Using UPET 0.3.1, the shear modulus, volume per atom and longitudinal speed of sound of 6 crystals that contain aluminium were calculated with PET-MAD-S 1.6. The results are set out in the table below.

| crystal | shear modulus (GPa) | volume per atom (Å³) | longitudinal speed of sound (km/s) |
|---|---|---|---|
| Al2GaBN4 (Fmm2) | 125 | 9.408 | 9.611 |
| Al2In3Sb3As2 (R3m) | 25 | 29.925 | 4.058 |
| TaAlRu (Amm2) | 84 | 15.287 | 5.241 |
| TaAl5 (P-3m1) | 28 | 16.366 | 5.324 |
| AlInHgTe2S2 (C2) | 17 | 29.706 | 3.220 |
| Al2CdSnSb4 (Cm) | 21 | 32.005 | 3.854 |

The volume per atom ranges from 9.408 Å³ for Al2GaBN4 to 32.005 Å³ for Al2CdSnSb4. As a rule, though not always, the crystals whose volume per atom is larger are those whose shear modulus is lower. An exception is Al2In3Sb3As2: its volume per atom is larger than that of AlInHgTe2S2 (29.925 Å³ against 29.706 Å³), yet its shear modulus is higher (25 GPa against 17 GPa).